### Band gaps of crystals of space group Cmcm

Here we list band gaps for 10 crystals of space group Cmcm. The calculations used HSE06 and were run in VASP. The structures used here come from an earlier relaxation with r2SCAN. The mean atomic mass is given by the formula of each crystal. It is not a result of the calculations.

```
crystal,mean atomic mass (u),band gap (eV)
NbSi,60.5,0.0
Si,28.1,1.1
VGaO4,30.8,4.7
SrNiS2O,45.3,0.0
Ca4BiAsO,65.7,1.7
Ge,72.6,0.8
VAlO4,23.7,4.7
Sn,118.7,0.3
Al2O3,20.4,6.5
VInO4,38.3,4.7
```

Mean band gap: 4.7 eV for the 3 crystals that contain vanadium, 1.5 eV for the others. The table shows a trend. Where the mean atomic mass is higher, the band gap is mostly smaller. Ge is an exception. Its mean atomic mass is higher than that of SrNiS2O (72.6 u against 45.3 u). Yet its band gap is larger: 0.8 eV against 0.0 eV. VInO4 and Si are another exception. VInO4 has the higher mean atomic mass (38.3 u against 28.1 u), but its band gap is larger: 4.7 eV against 1.1 eV.